For 7 point defects in crystals that contain antimony, the maximum shift of a host atom, outward shift of the neighbours and maximum gap near the Fermi level were calculated with rev-vdW-DF2 in VASP and collected in the table below.

```
crystal,crystal structure,defect,max. shift of a host atom (Å),mean outward shift of neighbours (Å),max. gap near the Fermi level (eV)
GeBi2Sb2Te7,P-3m1,"Te-on-Bi antisite, cell of 36 atoms",0.1,-0.02,0.21
Sb2Te3,R-3m,"Sb vacancy, cell of 34 atoms",0.2,-0.05,0.24
GeBi3SbTe7,P3m1,"Bi-on-Te antisite (site 2 of 7), cell of 36 atoms",0.1,-0.03,0.29
GeSb2S4,R3m,"Ge-on-Sb antisite (site 2 of 2), cell of 28 atoms",0.1,-0.03,0.30
SnBiSbTe4,R3m,"Bi vacancy, cell of 27 atoms",0.2,-0.03,0.44
ScGe2SbTe5,P3m1,"Sb-on-Sc antisite, cell of 36 atoms",0.2,0.11,0.45
Sb4Se3S3,P2_1/m,"Sb vacancy (next to 5 S and 1 Se), cell of 39 atoms",0.7,0.08,0.72
```

The maximum gap near the Fermi level ranged from 0.21 eV for the Te-on-Bi antisite in GeBi2Sb2Te7 to 0.72 eV for the Sb vacancy in Sb4Se3S3. Where the maximum shift of a host atom was larger, the maximum gap near the Fermi level was mostly larger too.

The Sb vacancy in Sb2Te3 and the Ge-on-Sb antisite in GeSb2S4 did not fit this. The maximum shift of a host atom of the Sb vacancy in Sb2Te3 was larger (0.2 Å against 0.1 Å), but its maximum gap near the Fermi level, 0.24 eV, was smaller than the 0.30 eV of the Ge-on-Sb antisite in GeSb2S4. The 4 crystals that contain germanium had a mean maximum gap near the Fermi level of 0.31 eV, the others one of 0.47 eV.